### Calculated minimum direct gaps of crystals of space group R3

Calculations with SCAN in GPAW 26.7.0 were performed for 11 crystals of space group R3, and the resulting minimum direct gaps are collected in the table below. All calculations were performed on structures previously relaxed with PBEsol. The mean atomic mass is included for reference. It is obtained from the formula, not from the calculations.

```
crystal	mean atomic mass (u)	minimum direct gap (eV)
NaLiBi2O6	54.4	0.938
ScGa2InSe6	77.3	0.995
ZnCdSn2O6	51.1	1.887
MgCdSn2O6	47.0	2.426
YGa2InO6	43.9	3.237
SiGeSn2O6	43.4	3.319
AlGa2InO6	37.7	3.467
NaLiTa2O6	48.8	3.822
Sc2GaInO6	37.0	4.505
YAlO3	32.8	4.676
Mg2SiGeO6	24.5	5.516
```

For most entries, a larger minimum direct gap is accompanied by a lower mean atomic mass. This does not hold for NaLiTa2O6 and YGa2InO6. The minimum direct gap of NaLiTa2O6 is larger (3.822 eV against 3.237 eV), but its mean atomic mass is higher (48.8 u against 43.9 u). The largest minimum direct gap in the table is found for Mg2SiGeO6 (5.516 eV), the smallest for NaLiBi2O6 (0.938 eV).